## Formation energy and bulk modulus in crystals that contain boron

This table covers 6 crystals that contain boron. Its columns give the formation energy and bulk modulus. The numbers come from PBE calculations run in SIESTA.

| crystal | formation energy (eV/atom) | bulk modulus (GPa) |
|---|---|---|
| Mg3InB (Pm-3m) | 0.1530 | 53 |
| B2PN (P3m1) | −0.3639 | 206 |
| Li3InB (Pm-3m) | 0.3224 | 30 |
| InBAsP (Pmm2) | 0.1124 | 80 |
| Al2GaBAs4 (P-42m) | −0.2289 | 75 |
| BN (zinc blende) | −1.4375 | 378 |

Let us start with the formation energy. Li3InB has the highest formation energy in the table, at 0.3224 eV/atom. BN has the lowest, at −1.4375 eV/atom. A pattern appears when we sort by formation energy. As the formation energy becomes higher, the bulk modulus mostly becomes lower. Some crystals may break the pattern. Here is one exception. The formation energy of InBAsP is 0.1124 eV/atom, and that of Al2GaBAs4 is −0.2289 eV/atom. So InBAsP has the higher formation energy. But the bulk modulus of InBAsP is higher: 80 GPa, compared with 75 GPa for Al2GaBAs4. The table contains 3 crystals that contain indium. For these, the mean formation energy comes to 0.1959 eV/atom. For all others it comes to −0.6768 eV/atom.